## Calculated density, electron mean free path at 300 K and electron–phonon coupling constant of crystals of two elements

Using the unnamed code and PBEsol, we calculated the density, electron mean free path at 300 K and electron–phonon coupling constant of 8 crystals of two elements, and the table that follows lists them for each crystal.

| crystal | structure | density (g/cm³) | electron mean free path at 300 K (nm) | electron–phonon coupling λ |
|---|---|---|---|---|
| ZrAl | Cmcm | 5.11 | 4.3 | 0.492 |
| GaRu | CsCl type | 10.62 | 5.6 | 0.568 |
| LaTe | rock salt | 6.78 | 6.0 | 0.412 |
| VS | WC type | 5.41 | 6.8 | 0.270 |
| VW | Fd-3m | 13.60 | 9.0 | 0.405 |
| SnAs | I4mm | 6.64 | 13.0 | 0.407 |
| AgPt | I4_1/amd | 16.01 | 13.5 | 0.165 |
| TaW2 | I4/mmm | 18.71 | 29.0 | 0.153 |

Of all the crystals here, TaW2 has the longest electron mean free path at 300 K (29.0 nm), while ZrAl has the shortest (4.3 nm). There is a general tendency in the table for the electron mean free path at 300 K to decrease as the electron–phonon coupling constant increases. Not every pair follows the trend. Compare SnAs and VS: the electron–phonon coupling constant is 0.407 for SnAs and 0.270 for VS, while the electron mean free path at 300 K is 13.0 nm and 6.8 nm, so here the electron mean free path at 300 K is longer for the crystal whose electron–phonon coupling constant is larger.